**Crystals of three elements and their calculated net spin moments per atom**

Table 1 gives calculated values of net spin moments per atom for 10 crystals of three elements. The calculations used r2SCAN and were run in Quantum ESPRESSO. The crystal structures were relaxed beforehand with PBEsol. Mean atomic masses are fixed by the composition. They do not depend on the calculations.

\begin{tabular}{lrrr}
\hline
crystal & structure & mean atomic mass (u) & net moment per atom (μB) \\
\hline
ScNi4N5 & P4/mmm & 34.98 & 0.24 \\
LiNiO2 & C2/m & 24.41 & 0.25 \\
Rb2MnF6 & Fm-3m & 37.76 & 0.33 \\
Na2MnF6 & Fm-3m & 23.88 & 0.33 \\
Y2Mn2O7 & Fd-3m & 36.33 & 0.55 \\
CoNiPd4 & P4/nmm & 90.55 & 0.73 \\
MnAlFe2 & Heusler & 48.40 & 0.92 \\
FeNi4Pd & P-3m1 & 66.17 & 1.00 \\
MnFeNi2 & P4/mmm & 57.04 & 1.95 \\
MnFePt2 & P4/mmm & 125.24 & 2.04 \\
\hline
\end{tabular}

The net spin moment per atom ranges from 0.24 μB for ScNi4N5 to 2.04 μB for MnFePt2. The data show a tendency for the net spin moment per atom and the mean atomic mass to move together. A crystal with a larger net spin moment per atom mostly has a higher mean atomic mass. Na2MnF6 runs against this tendency when compared with ScNi4N5. Its net spin moment per atom is larger, with 0.33 μB as opposed to 0.24 μB. Its mean atomic mass, however, is lower, with 23.88 u as opposed to 34.98 u.